# Table of effective electron mass and minimum direct gap for crystals that contain cadmium

For 7 crystals that contain cadmium, we calculated the effective electron mass and minimum direct gap with PBE+D3(BJ), using VASP. The results are collected in the table below. The geometries used throughout were relaxed beforehand with PBEsol, a different method from the one used for the properties. The mean atomic mass in the table is not a calculated quantity. It follows directly from the chemical formula.

| crystal | structure | electron mass (mₑ) | mean atomic mass (u) | minimum direct gap (eV) |
|---|---|---|---|---|
| ZnCdSnO4 | Imma | 0.184 | 51 | 0.556 |
| ZnCdGeO4 | Imma | 0.198 | 45 | 0.703 |
| SrCdSbF | P4/nmm | 0.201 | 85 | 0.755 |
| ZnCdSiO4 | Imma | 0.248 | 39 | 1.179 |
| Cd2As3I | C2/c | 0.250 | 96 | 1.152 |
| LiCd5O3F5 | R3m | 0.262 | 51 | 0.903 |
| CdSn5O6 | Cm | 0.274 | 67 | 0.928 |

At the top end of the effective electron mass values sits CdSn5O6 with 0.274 mₑ. At the bottom end is ZnCdSnO4 with 0.184 mₑ. Crystals with a larger effective electron mass tend to have a larger minimum direct gap as well, though not necessarily without exceptions. One exception is given by LiCd5O3F5 and ZnCdSiO4: the effective electron mass is larger for LiCd5O3F5 (0.262 mₑ) than for ZnCdSiO4 (0.248 mₑ), while the minimum direct gap is smaller for LiCd5O3F5 (0.903 eV) than for ZnCdSiO4 (1.179 eV). Down the group, the effective electron mass decreases without interruption: ZnCdSiO4 0.248 mₑ, ZnCdGeO4 0.198 mₑ, ZnCdSnO4 0.184 mₑ. Splitting the table, we find a mean effective electron mass of 0.210 mₑ for the 3 crystals that contain zinc and of 0.247 mₑ for all others.